For 7 crystals of space group Fm-3m that contain oxygen, the table gives degree of spin polarisation near the Fermi level and lattice parameter a. The values come from PBE calculations that I run in Quantum ESPRESSO 7.5. I include the mean atomic mass for comparison, but it comes straight from the formula, not from the calculations.

\begin{tabular}{lrrr}
\hline
crystal & mean atomic mass (u) & degree of spin polarisation (\%) & a (Å) \\
\hline
Y2AlRuO6 & 40.19 & 49 & 7.6364 \\
Ba2TiRuO6 & 51.96 & 89 & 8.0593 \\
Cd2CoTeO6 & 50.73 & 92 & 7.8956 \\
La2VMnO6 & 47.97 & 80 & 7.8384 \\
Ba2LaIrO6 & 70.18 & 94 & 8.6483 \\
Y2TiAlO6 & 34.87 & 56 & 7.6087 \\
Ba2ZnOsO6 & 62.63 & 96 & 8.1803 \\
\hline
\end{tabular}

The degree of spin polarisation near the Fermi level and the lattice parameter a mostly go together. A higher degree of spin polarisation near the Fermi level usually comes with a larger lattice parameter a. Compare Cd2CoTeO6 with Ba2TiRuO6. The degree of spin polarisation near the Fermi level is 92 % for Cd2CoTeO6 and 89 % for Ba2TiRuO6. The lattice parameter a is 7.8956 Å and 8.0593 Å. So Cd2CoTeO6 has the higher degree of spin polarisation near the Fermi level and yet the smaller lattice parameter a. Averaged over the crystals that contain barium, 3 in all, the degree of spin polarisation near the Fermi level is 93 %. For the rest it is 69 %. Ba2ZnOsO6 has the highest degree of spin polarisation near the Fermi level in the table, 96 %, and Y2AlRuO6 the lowest, 49 %.